Exercise: distance to the site's neighbours, change in volume per atom and substitution energy of aluminium-doped crystals

Below are 9 aluminium-doped crystals. Their distance to the site's neighbours, change in volume per atom and substitution energy were computed at the rev-vdW-DF2 level with CP2K.

```
crystal    crystal structure                      defect  mean distance to neighbours (Å)  change in volume (%)  substitution energy (eV)
TiS2               CdI2 type  Al-doped, cell of 27 atoms                            2.411                 -0.21                       2.0
CdGeAs2                I-42d  Al-doped, cell of 40 atoms                            2.475                 -0.19                      -0.5
Si2Ge3Sn              Pmn2_1  Al-doped, cell of 24 atoms                            2.486                  0.71                      -0.1
TiSnSe2S2               P2/m  Al-doped, cell of 24 atoms                            2.498                 -3.11                      -1.4
HfTiSe4                P-3m1  Al-doped, cell of 24 atoms                            2.594                 -1.63                       2.5
Ge5Sn3                    R3  Al-doped, cell of 32 atoms                            2.594                  0.37                       0.0
Pb2Bi2Te5              P-3m1  Al-doped, cell of 36 atoms                            2.658                 -0.62                       0.3
Pt3Pb             Cu3Au type  Al-doped, cell of 32 atoms                            2.797                 -1.77                      -3.0
SnSb2Te4                R-3m  Al-doped, cell of 28 atoms                            2.991                 -2.04                       0.3
```

Look at the column for the substitution energy. Its largest entry, 2.5 eV, is that of Al-doped HfTiSe4. Its smallest entry, -3.0 eV, is that of Al-doped Pt3Pb. Does the substitution energy follow the change in volume per atom? For these crystals, no clear pattern emerges. We now average the substitution energy over two groups. For the 3 crystals that contain titanium, the mean is 1.0 eV. For all others it is -0.5 eV. We consider neutral defects only. Each energy assumes that atoms are exchanged with the pure elements.